For 13 crystals that contain indium, the table reports the formation energy and bulk modulus as calculated with PET-MAD-S 1.6 in UPET 0.3.1. Unlike the other columns, the mean atomic mass follows directly from the formula, not from the calculations.

```
crystal        structure  formation energy (eV/atom)  bulk modulus (GPa)  mean atomic mass (u)
InB5N6                Cm                      −0.829              247.87                  21.1
ScAl4InN6           C2/m                      −1.225              236.25                  29.3
Sc4InN5             C2/m                      −1.763              189.37                  36.5
Ga5InN6           P4/mmm                      −0.113              233.27                  45.6
GaIn3N4            P-43m                      −0.223              149.31                  58.8
In4P3N             P-43m                      −0.213               78.11                  70.8
AlGa2In2BAs6          Cm                      −0.284               67.36                  71.4
Li2InPb           I4/mmm                      −0.329               35.03                  84.0
In4TeS3             C2/m                      −0.617               27.31                  85.4
NaIn3         Cu3Au type                      −0.167               31.88                  91.9
GaIn3Sb2As2         Fmm2                      −0.284               50.10                 100.9
InCuAg2Au            R3m                       0.077               89.23                 118.2
In3Te4             Fd-3m                      −0.403               39.73                 122.1
```

InB5N6 shows the highest bulk modulus in the table, at 247.87 GPa, while In4TeS3 shows the lowest bulk modulus, at 27.31 GPa. In most pairs of crystals, the one with the higher mean atomic mass has the lower bulk modulus. InCuAg2Au runs against this trend. Its mean atomic mass is higher than that of Li2InPb (118.2 u against 84.0 u), yet its bulk modulus is higher (89.23 GPa against 35.03 GPa).

Calculations of this kind do not show whether all of these crystals can be made. Some of them exist only on paper.